Effective electron mass and band gap for a set of crystals that contain sodium

The following table contains calculated values of the effective electron mass and band gap for 10 crystals that contain sodium. The calculations were carried out in GPAW with r2SCAN. The mean atomic mass is determined by the formula alone and does not come from the calculations. The calculations do not establish that every crystal listed can be made. Some are hypothetical and exist only on paper.

```
crystal,mean atomic mass (u),electron mass (mₑ),band gap (eV)
Rb2NaAlF6 (Fm-3m),33.49,0.491,8.19
Cs2NaYF6 (Fm-3m),49.17,0.457,8.10
NaMgF3 (Cmcm),20.86,0.543,7.87
NaLaHf2O6 (Imm2),61.49,0.964,4.67
NaLaSn2O6 (P4/mmm),49.53,0.247,2.47
NaAgBr2 (P3m1),72.67,0.316,2.32
NaLuCo4O8 (F-43m),40.12,0.938,1.76
KNaIn2Te4 (I422),100.27,0.280,1.20
NaLiY2Te4 (Cm),89.77,0.429,1.19
Na4Zn3HgAs4 (I-42m),65.70,0.090,0.48
```

For most entries, a higher mean atomic mass is accompanied by a smaller band gap. NaLaHf2O6 and NaLuCo4O8 run against this tendency. Although NaLaHf2O6 has the higher mean atomic mass (61.49 u, compared with 40.12 u for NaLuCo4O8), its band gap of 4.67 eV is larger than the 1.76 eV of NaLuCo4O8.

Taken together, the 3 crystals that contain fluorine give a mean band gap of 8.05 eV, the remaining ones a mean of 2.01 eV. The largest band gap in the table is found for Rb2NaAlF6 (8.19 eV), the smallest for Na4Zn3HgAs4 (0.48 eV).